For 9 crystals of space group P3m1 that contain oxygen we have calculated the formation energy and mean nearest-neighbour distance with SevenNet-0, and the runs were done in SevenNet. The results are tabulated below. Unlike the other columns, the mean atomic mass is not a computed quantity but follows from the formula.

```
crystal	mean atomic mass (u)	formation energy (eV/atom)	mean nearest-neighbour distance (Å)
La3LuO6	69	-3.4738	2.355
LaYO3	55	-3.4714	2.344
YScO3	36	-3.4774	2.169
ZnSnO2	54	-1.1869	2.078
CaZnO2	34	-2.0953	2.065
Zn2SnO3	50	-1.2731	2.043
MgZn4CdO6	41	-1.5672	2.012
GaCuO2	41	-1.0769	1.912
MgBeO2	16	-2.5374	1.744
```

Where the mean atomic mass is higher, the mean nearest-neighbour distance is mostly larger as well, though not in every case. Zn2SnO3 goes against this: its mean atomic mass is higher than that of YScO3 (50 u against 36 u), yet its mean nearest-neighbour distance is smaller (2.043 Å against 2.169 Å).